This entry lists 7 crystals that contain lithium together with their net spin moment per atom and mean nearest-neighbour distance, which I obtained from PBE calculations in Quantum ESPRESSO 7.5. The mean atomic mass is not a result of the calculations. It follows directly from the formula.

```
crystal,structure,mean atomic mass (u),net moment per atom (μB),mean nearest-neighbour distance (Å)
Li3FeN2,Ibam,17.45,0.16,1.9945
LiVNiO4,Cmcm,25.80,0.29,1.7981
Li2Co3NiO8,R3m,26.95,0.07,1.8760
Li2NbMnO4,Imma,28.21,0.59,2.0836
LiFeCl4,Cmmm,34.10,0.83,2.4032
NaLiMn2Se4,Pm,56.96,1.00,2.4679
NaLiMn2Te4,Pm,81.28,1.01,2.7245
```

NaLiMn2Te4 has the largest mean nearest-neighbour distance in the table, 2.7245 Å, and LiVNiO4 the smallest, 1.7981 Å. There is a tendency for the net spin moment per atom to be larger in crystals whose mean nearest-neighbour distance is larger, but it does not hold for every pair. Li3FeN2 does not fit this: its mean nearest-neighbour distance is larger than that of LiVNiO4 (1.9945 Å against 1.7981 Å), yet its net spin moment per atom is smaller (0.16 μB against 0.29 μB).

Some of these crystals exist only on paper, and calculations like these do not show which of them can be made.